The numbers in this table are calculated, not measured: defect formation energy, outward shift of the neighbours and maximum shift of a host atom for 10 point defects in crystals that contain silicon, from MACE-MPA-0 runs in MACE 0.3.16.

| crystal | crystal structure | defect | defect formation energy (eV) | mean outward shift of neighbours (Å) | max. shift of a host atom (Å) |
|---|---|---|---|---|---|
| Si6SnPb | R3m | Sn vacancy, cell of 31 atoms | 0.482 | -0.458 | 1.258 |
| Si2Ge3C | P3m1 | C vacancy, cell of 23 atoms | -1.524 | -0.237 | 1.592 |
| Si3SnO8 | Cmmm | O vacancy (next to 1 O, 2 Si and 1 Sn), cell of 23 atoms | 4.037 | -0.232 | 0.836 |
| SiSn | wurtzite | Si-on-Sn antisite, cell of 36 atoms | 0.211 | -0.173 | 0.181 |
| TaInSi2O8 | I-4m2 | O vacancy (2-fold site), cell of 35 atoms | 5.701 | -0.160 | 0.177 |
| Pt2SiGe | Pmc2_1 | Ge vacancy, cell of 31 atoms | 0.892 | -0.056 | 0.159 |
| Si2Ge2Sn | Cm | Si-on-Ge antisite (next to 3 Si and 1 Sn), cell of 30 atoms | 0.042 | -0.040 | 0.045 |
| NiPdSi2 | Pmn2_1 | Ni vacancy, cell of 31 atoms | 1.925 | -0.028 | 0.128 |
| La2FeCoSi2 | P-4m2 | Fe-on-Si antisite, cell of 24 atoms | 2.457 | -0.004 | 0.039 |
| TaSiC2 | R3m | Ta-on-Si antisite, cell of 28 atoms | -0.124 | 0.167 | 0.194 |

There is a general tendency for a larger maximum shift of a host atom to come with a smaller outward shift of the neighbours. Compare the Ta-on-Si antisite in TaSiC2 with the Ge vacancy in Pt2SiGe: maximum shift of a host atom is 0.194 Å and 0.159 Å, outward shift of the neighbours is 0.167 Å and -0.056 Å. So the Ta-on-Si antisite in TaSiC2 has the larger maximum shift of a host atom but the larger outward shift of the neighbours. On average, the outward shift of the neighbours is -0.226 Å for the 4 crystals that contain tin and -0.053 Å for the others. The defects are neutral, and their energies are for atoms exchanged with the pure elements.